Crystals of space group Cm: calculated static permittivity and Young's modulus

The static permittivity and Young's modulus shown here for 8 crystals of space group Cm were not measured but calculated, with PBE+D3(BJ) as implemented in VASP.

| crystal | static relative permittivity | Young's modulus (GPa) |
|---|---|---|
| ZnSnS2 | 20 | 54 |
| WMoSe3S | 14 | 103 |
| Mg4I5Br3 | 7 | 26 |
| Mg4I3Br5 | 7 | 26 |
| Mg2Br3Cl | 6 | 29 |
| Mg2BrCl3 | 6 | 32 |
| Be2Br3Cl | 4 | 16 |
| Be2BrCl3 | 4 | 17 |

The static permittivity and the Young's modulus tended to rise together: where the static permittivity was higher, the Young's modulus was usually higher as well. A comparison of Mg4I5Br3 and Mg2BrCl3 gave a contrary result: Mg4I5Br3 had a higher static permittivity (7, against 6 for Mg2BrCl3), but its Young's modulus was lower (26 GPa, against 32 GPa). The Young's modulus ranged from 16 GPa for Be2Br3Cl to 103 GPa for WMoSe3S. Among the crystals in the table, 4 contain chlorine. Their mean Young's modulus was 24 GPa, while that of the others was 52 GPa.